This section reports lattice parameter a and density of 11 crystals with the half-Heusler structure, computed with MACE-MPA-0 in MACE 0.3.16. The mean atomic mass is not a calculated quantity. It follows directly from the chemical formula.

| crystal | mean atomic mass (u) | a (Å) | density (g/cm³) |
|---|---|---|---|
| RbNaSe | 62 | 7.61 | 2.8 |
| InNiSb | 98 | 6.30 | 7.8 |
| AuSiAs | 100 | 6.23 | 8.2 |
| TiRuTe | 92 | 6.16 | 7.8 |
| LiAlGe | 36 | 5.99 | 3.3 |
| LiZnAs | 49 | 5.99 | 4.6 |
| TiNiSn | 75 | 5.95 | 7.1 |
| PtMoSi | 106 | 5.87 | 10.5 |
| IrMoSi | 105 | 5.86 | 10.4 |
| ZnAlCo | 50 | 5.65 | 5.6 |
| NiPdSi | 64 | 5.61 | 7.3 |

- The mean atomic mass and the density broadly rise together: a higher mean atomic mass usually comes with a higher density.
- The tendency does not hold for RbNaSe compared with LiZnAs. With a higher mean atomic mass (62 u, against 49 u for LiZnAs), RbNaSe has a lower density, 2.8 g/cm³ against 4.6 g/cm³.
- RbNaSe has heavier atoms than LiZnAs and is still less dense. The larger volume per atom explains this: 36.78 Å³ against 17.88 Å³, with density equal to mean atomic mass divided by volume per atom.
- The density ranges from 2.8 g/cm³ for RbNaSe to 10.5 g/cm³ for PtMoSi.
- The mean density is 9.1 g/cm³ over the 4 crystals that contain silicon and 5.6 g/cm³ over all other entries.